# Table of crystals that contain titanium with their Poisson's ratio, bulk modulus and volume per atom

Here we compare 14 crystals that contain titanium by their Poisson's ratio, bulk modulus and volume per atom. All values come from calculations with PET-MAD-S 1.6 in UPET. These calculations leave open whether every crystal here can be made. Some of them exist only on paper.

| crystal | Poisson's ratio | bulk modulus (GPa) | volume per atom (Å³) |
|---|---|---|---|
| TiSnO3 (P2_1/m) | 0.2149 | 34.7 | 14.64 |
| TiAl3 (I4/mmm) | 0.1570 | 98.1 | 15.64 |
| TiTaAl4 (Amm2) | 0.2147 | 115.6 | 15.73 |
| TiTaAl3Ag (Amm2) | 0.2240 | 118.2 | 16.20 |
| TiTaNbAl5 (P4/mmm) | 0.3129 | 120.8 | 16.38 |
| ZrTi3Si4 (Pmmm) | 0.3166 | 123.0 | 15.42 |
| TiTaNb2 (Heusler) | 0.4259 | 125.2 | 17.90 |
| Ti3VSi8 (Amm2) | 0.1964 | 134.8 | 13.73 |
| TiNbB (P3m1) | 0.3132 | 141.7 | 14.35 |
| BaSrTi2O6 (Fm-3m) | 0.2262 | 170.8 | 12.35 |
| ZrHf2Ti2N5 (I4/mmm) | 0.2513 | 228.3 | 11.05 |
| Hf3TiN4 (Cmmm) | 0.2516 | 229.7 | 11.16 |
| TiMoN2 (Pnnm) | 0.2463 | 254.4 | 9.94 |
| HfTiTa2N4 (Pmm2) | 0.1990 | 257.1 | 10.53 |

Of all entries, TiTaNb2 has the highest Poisson's ratio, at 0.4259, and TiAl3 the lowest Poisson's ratio, at 0.1570. The data give no clear link between the volume per atom and the Poisson's ratio. With 0.1964 and 0.1990, Ti3VSi8 and HfTiTa2N4 almost match in Poisson's ratio, yet they reach a volume per atom of 13.73 Å³ and 10.53 Å³.